Calculated ionisation energy, minimum direct gap and electron affinity of films that contain germanium

The following ionisation energy, minimum direct gap and electron affinity of 8 films that contain germanium come from calculations I ran in VASP with HSEsol. Structural relaxation was done separately, with PBEsol, before these runs.

| crystal | crystal structure | film | ionisation energy (eV) | minimum direct gap (eV) | electron affinity (eV) |
|---|---|---|---|---|---|
| Ge2SeS(010) | Cm | 3.8 Å | 5.446 | 2.07 | 3.8 |
| Cd3Ge5Pb2N10(11-20) | – | 8 Å, Pb at the surface | 5.406 | 1.45 | 4.0 |
| SiGe(001) | Pmma | 11.1 Å, H-capped | 5.202 | 1.77 | 3.4 |
| Ge2SnSe3(010) | Cm | 8.0 Å | 5.182 | 1.34 | 3.9 |
| Si5Ge(100) | Imm2 | 7.7 Å, H-capped | 5.160 | 1.84 | 3.3 |
| Ge3TeSeS(010) | Cm | 9.9 Å | 5.044 | 1.08 | 4.1 |
| Ge4SnTe5(010) | Cm | 8.4 Å | 4.849 | 1.06 | 4.0 |
| Si2Ge3Sn(010) | Imm2 | 12.1 Å, H-capped | 4.594 | 1.14 | 3.4 |

Ge2SeS(010) has the highest ionisation energy in the table, at 5.446 eV, and Si2Ge3Sn(010) the lowest, at 4.594 eV. Where the minimum direct gap is larger, the ionisation energy tends to be higher too. The tendency does not hold for Si5Ge(100) and Cd3Ge5Pb2N10(11-20). Although Si5Ge(100) has the larger minimum direct gap, 1.84 eV compared with 1.45 eV, its ionisation energy of 5.160 eV is lower than the 5.406 eV of Cd3Ge5Pb2N10(11-20). I find a mean ionisation energy of 4.875 eV for the 3 crystals that contain tin and of 5.252 eV for the remainder.